Calculations with LDA in VASP 6.6.1 give the band gaps of the 10 crystals of space group P2_1/c shown in the table. All structures had been relaxed with r2SCAN before these calculations were made. The mean atomic mass column is derived from the formula of each crystal, not calculated. The band gaps from LDA are usually below the measured ones.

```
crystal  mean atomic mass (u)  band gap (eV)
Y2Si2O7                    31          4.803
ZrO2                       41          3.539
NbSbO4                     46          2.156
BaSnS2                     80          1.610
Sb2O5                      46          0.492
RuPSe                      70          0.241
RhSb2                     115          0.000
TaRuS4                     68          0.000
Al2AuPt                   112          0.000
NbVSe4                     77          0.000
```

Crystals with a higher mean atomic mass tend to have a smaller band gap. An exception: BaSnS2 has a higher mean atomic mass than TaRuS4 (80 u and 68 u), but the band gap of BaSnS2, 1.610 eV, is larger than that of TaRuS4, 0.000 eV.